Crystals of four elements: volume per atom, Young's modulus and maximum zone-centre phonon frequency without LO shift

The following values of volume per atom, Young's modulus and maximum zone-centre phonon frequency without LO shift were calculated for 8 crystals of four elements with PET-MAD-S 1.6, using UPET 0.3.1. The column of mean atomic mass follows from composition alone.

```
crystal             volume per atom (Å³)  Young's modulus (GPa)  max. phonon at Γ, no LO shift (cm⁻¹)  mean atomic mass (u)
K2SnPbH6 (P4/mmm)                 17.274                   35.7                                   960                 41.02
AlGaIn2Sb4 (Cm)                   31.978                   60.0                                   307                101.67
CdHg2SnS4 (Pmmm)                  21.611                   62.5                                   239                 95.07
AlGa3Bi3P (Pmm2)                  28.806                   72.9                                   346                111.76
BeHgSn2As4 (I-4)                  25.202                   80.5                                   483                 93.34
YAlIn2N4 (P3m1)                   14.941                  126.1                                   801                 50.19
ZrTiPd2Sn2 (P-4m2)                20.534                  142.4                                   221                 98.23
TiTa2NbAl12 (Pmmm)                15.646                  232.1                                   357                 51.65
```

In most cases, a higher maximum zone-centre phonon frequency without LO shift goes with a lower mean atomic mass. The tendency does not hold for AlGa3Bi3P and CdHg2SnS4. Although AlGa3Bi3P has the higher maximum zone-centre phonon frequency without LO shift, 346 cm⁻¹ compared with 239 cm⁻¹, its mean atomic mass of 111.76 u is higher than the 95.07 u of CdHg2SnS4. The maximum zone-centre phonon frequency without LO shift ranges from 221 cm⁻¹ for ZrTiPd2Sn2 to 960 cm⁻¹ for K2SnPbH6. Calculations of this kind say nothing about whether each of these crystals can be prepared. Several are hypothetical.